Computed values for crystals of space group P-3m1: basal-plane Drude plasma energy and electron mean free path at 300 K

Calculations with PBEsol in the unnamed plane-wave code give the basal-plane Drude plasma energy and electron mean free path at 300 K for each of the 11 crystals of space group P-3m1 in the table.

```
crystal   basal-plane Drude plasma energy (eV)  electron mean free path at 300 K (nm)
Zr2HfC3                                   3.24                                   22.3
Zr2CN                                     3.66                                    5.7
WMoC2                                     4.35                                    6.5
AlCo2Si2                                  4.78                                   18.1
In3Ni2                                    5.52                                   21.0
Al3Ni2                                    5.76                                   28.6
Ga3Ni2                                    5.90                                   19.4
InAuPd2                                   6.00                                   14.8
TaNb2C3                                   7.19                                    4.2
Ta2W                                      7.26                                    6.6
Ag3Sb                                     8.46                                   11.3
```

Comparing the basal-plane Drude plasma energy with the electron mean free path at 300 K, no clear pattern appears in these data. If we take only the 4 crystals that contain carbon, the mean basal-plane Drude plasma energy is 4.61 eV. The crystals outside this group give a mean of 6.24 eV.